Calculated density of states near the Fermi level, work function, mean nearest-neighbour distance and surface energy, films with (101) faces

The table below lists the density of states near the Fermi level, work function, mean nearest-neighbour distance and surface energy of 8 films with (101) faces, all calculated with PBEsol in Quantum ESPRESSO 7.5.

| crystal | crystal structure | film | DOS within 0.2 eV of the Fermi level (states/eV per atom) | work function (eV) | mean nearest-neighbour distance (Å) | surface energy (J/m²) |
|---|---|---|---|---|---|---|
| CuO(101) | P4_2/mmc | 10.1 Å | 0.6 | 5.434 | 1.87 | 0.73 |
| Zr2Rh(101) | I4/mcm | 6.3 Å | 1.4 | 3.933 | 2.66 | 1.97 |
| TiGa(101) | P4/mmm | 9.1 Å | 1.1 | 4.396 | 2.73 | 1.76 |
| TlCu2Se2(101) | I4/mmm | 7.3 Å | 0.4 | 5.236 | 2.51 | 0.38 |
| Al2Cu(101) | I4/mcm | 11.3 Å | 0.4 | 4.571 | 2.49 | 1.34 |
| PdPb2(101) | I4/mcm | 11.1 Å | 0.5 | 4.076 | 2.84 | 0.64 |
| BaCr2As2(101) | I4/mmm | 7.6 Å | 0.7 | 4.086 | 2.57 | 1.06 |
| RhPb2(101) | I4/mcm | 8.8 Å | 0.6 | 4.103 | 2.76 | 0.72 |

A larger mean nearest-neighbour distance tended to go with a smaller work function in this table. One case ran the other way: TiGa(101), with the larger mean nearest-neighbour distance (2.73 Å against 2.57 Å for BaCr2As2(101)), had a work function of 4.396 eV, larger than the 4.086 eV of BaCr2As2(101). Of the crystals in the table, PdPb2(101) had the largest mean nearest-neighbour distance (2.84 Å) and CuO(101) the smallest mean nearest-neighbour distance (1.87 Å).